### Transverse speed of sound, mean nearest-neighbour distance and Young's modulus of crystals of two elements

For 13 crystals of two elements, the transverse speed of sound, mean nearest-neighbour distance and Young's modulus were calculated with PET-MAD-S 1.6 in UPET, and the table gathers the results.

```
crystal             transverse speed of sound (km/s)  mean nearest-neighbour distance (Å)  Young's modulus (GPa)
BaBi2 (P6/mmm)                                 1.106                                 3.39                     25
LaSn3 (Cu3Au type)                             1.651                                 3.37                     54
NaCd3 (Cu3Au type)                             1.371                                 3.18                     33
ZrZn3 (Cu3Au type)                             2.756                                 2.85                    141
HfIr3 (Cu3Au type)                             2.969                                 2.79                    436
Al3Ir (Cu3Au type)                             2.772                                 2.72                    161
NbMo2 (Fmmm)                                   2.834                                 2.71                    199
WGe2 (I4/mmm)                                  3.375                                 2.67                    327
RuSb2 (Pnnm)                                   3.072                                 2.65                    202
Al5Pt (I4/mcm)                                 3.328                                 2.59                    156
ZrC (rock salt)                                4.887                                 2.36                    374
AlS (Pnnm)                                     3.215                                 2.30                     56
RuS2 (Pa-3)                                    4.327                                 2.25                    279
```

Sorting the table by transverse speed of sound reveals a broad trend: crystals with a higher transverse speed of sound mostly have a smaller mean nearest-neighbour distance. WGe2 and AlS do not fit the pattern. The transverse speed of sound of WGe2, 3.375 km/s, is higher than that of AlS, 3.215 km/s, but its mean nearest-neighbour distance is larger: 2.67 Å versus 2.30 Å. No other crystal in the table reaches the mean nearest-neighbour distance of BaBi2, 3.39 Å, and none falls below that of RuS2, 2.25 Å.